# Crystals that contain iron and their Debye temperature and formation energy

This table covers 17 crystals that contain iron. It shows the Debye temperature and formation energy of each. The values were computed with PET-OMat-S, using UPET 0.3.1.

| crystal | structure | elastic Debye temperature (K) | formation energy (eV/atom) |
|---|---|---|---|
| TaFe3 | Fm-3m | 354.7 | -0.102 |
| MnFeNi5Ru | Pmm2 | 467.0 | -0.027 |
| MnFeNiPd | Pmmm | 356.4 | -0.032 |
| FeNi2 | P2/m | 465.6 | -0.047 |
| FePdSiGe | P2_1 | 363.9 | -0.284 |
| HfMn3Fe3Si4Ge2 | P1 | 509.6 | -0.424 |
| Fe6SiSn2 | P-62m | 263.2 | 0.031 |
| MnFeCo2Ni2Pt2 | P4mm | 380.6 | -0.126 |
| MnFe2Ge | Heusler | 504.4 | -0.136 |
| Fe2CoNi | P2/m | 410.7 | 0.009 |
| Mg3FeB8 | Cmmm | 1012.9 | -0.110 |
| ZrFe6Ge4 | R-3m | 383.6 | -0.247 |
| Fe6CoNi | P4/mmm | 451.4 | -0.006 |
| AlFeNiIr | Pmmm | 379.7 | -0.382 |
| FeCoP | P-62m | 561.6 | -0.533 |
| Hf3NbFe8 | P3m1 | 333.7 | -0.260 |
| FeCo3Ni | R3m | 442.0 | 0.015 |

Of all crystals here, Fe6SiSn2 has the highest formation energy. Its value is 0.031 eV/atom. The lowest formation energy is that of FeCoP, at -0.533 eV/atom. No clear link between the formation energy and the Debye temperature appears in this table. 8 crystals contain nickel. Their mean formation energy is -0.074 eV/atom. The mean for the others is -0.229 eV/atom.